Listed below are 9 crystals of three elements, each with its elastic constant C12, elastic constant C44, density and elastic constant C33 as calculated with MACE-MPA-0+D3(BJ) in MACE 0.3.16.

```json
[
  {"crystal": "SeCO", "structure": "R3m", "C12 (GPa)": 8.22, "C44 (GPa)": 2, "density (g/cm³)": 2.336, "C33 (GPa)": 21.50},
  {"crystal": "Mg3H4O5", "structure": "P-3m1", "C12 (GPa)": 64.74, "C44 (GPa)": 23, "density (g/cm³)": 2.618, "C33 (GPa)": 115.47},
  {"crystal": "Al6GaP7", "structure": "R3m", "C12 (GPa)": 70.65, "C44 (GPa)": 37, "density (g/cm³)": 2.639, "C33 (GPa)": 180.07},
  {"crystal": "In2SeS", "structure": "P3m1", "C12 (GPa)": 26.69, "C44 (GPa)": 10, "density (g/cm³)": 4.916, "C33 (GPa)": 43.05},
  {"crystal": "BiSbI6", "structure": "R3", "C12 (GPa)": 4.35, "C44 (GPa)": 7, "density (g/cm³)": 5.552, "C33 (GPa)": 16.03},
  {"crystal": "Ba3SnO5", "structure": "I4/mcm", "C12 (GPa)": 36.17, "C44 (GPa)": 38, "density (g/cm³)": 6.012, "C33 (GPa)": 118.61},
  {"crystal": "Cu3AgO2", "structure": "R-3m", "C12 (GPa)": 77.83, "C44 (GPa)": 1, "density (g/cm³)": 6.571, "C33 (GPa)": 114.95},
  {"crystal": "InAgO2", "structure": "R-3m", "C12 (GPa)": 57.88, "C44 (GPa)": 14, "density (g/cm³)": 6.982, "C33 (GPa)": 293.32},
  {"crystal": "Hf2Se3S", "structure": "P3m1", "C12 (GPa)": 18.15, "C44 (GPa)": 11, "density (g/cm³)": 7.425, "C33 (GPa)": 40.48}
]
```

Across the table, the elastic constant C12 is highest for Cu3AgO2 (77.83 GPa) and lowest for BiSbI6 (4.35 GPa). In general, a higher elastic constant C12 goes together with a higher elastic constant C33, though not in every case.

For Cu3AgO2, the elastic constant C12 of 77.83 GPa exceeds the 57.88 GPa of InAgO2, yet its elastic constant C33 is lower, 114.95 GPa against 293.32 GPa, contrary to the trend. The 3 crystals that contain selenium have a mean elastic constant C12 of 17.69 GPa, the others one of 51.94 GPa.